Films that contain nitrogen and their minimum direct gap and electron affinity

This table lists minimum direct gap and electron affinity for 9 films that contain nitrogen, all calculated with LDA in CP2K 2026.2. All structures had already been relaxed with r2SCAN before these calculations.

| crystal | crystal structure | film | minimum direct gap (eV) | electron affinity (eV) |
|---|---|---|---|---|
| ScAlN2(110) | P4/mmm | 19.3 Å | 0.9 | 3.0 |
| AlGa3P2N2(010) | Cm | 3.5 Å | 2.7 | 3.5 |
| YAl2GaN4(010) | C2/m | 6.1 Å | 1.1 | 3.0 |
| Ga3AlN4(010) | Cm | 4.7 Å | 1.4 | 4.4 |
| Ti2N2O(010) | Cc | 7.7 Å | 1.7 | 5.0 |
| YScInN3(110) | I4mm | 9.4 Å | 0.8 | 3.2 |
| AlBN2(11-20) | P3m1 | 5.7 Å | 2.4 | 2.9 |
| Al2GaB3N6(10-10) | P31m | 4.3 Å | 1.9 | 3.4 |
| GaAlN2(11-20) | R3m | 7.8 Å | 1.9 | 3.9 |

Between electron affinity and minimum direct gap there's no clear relation in this table.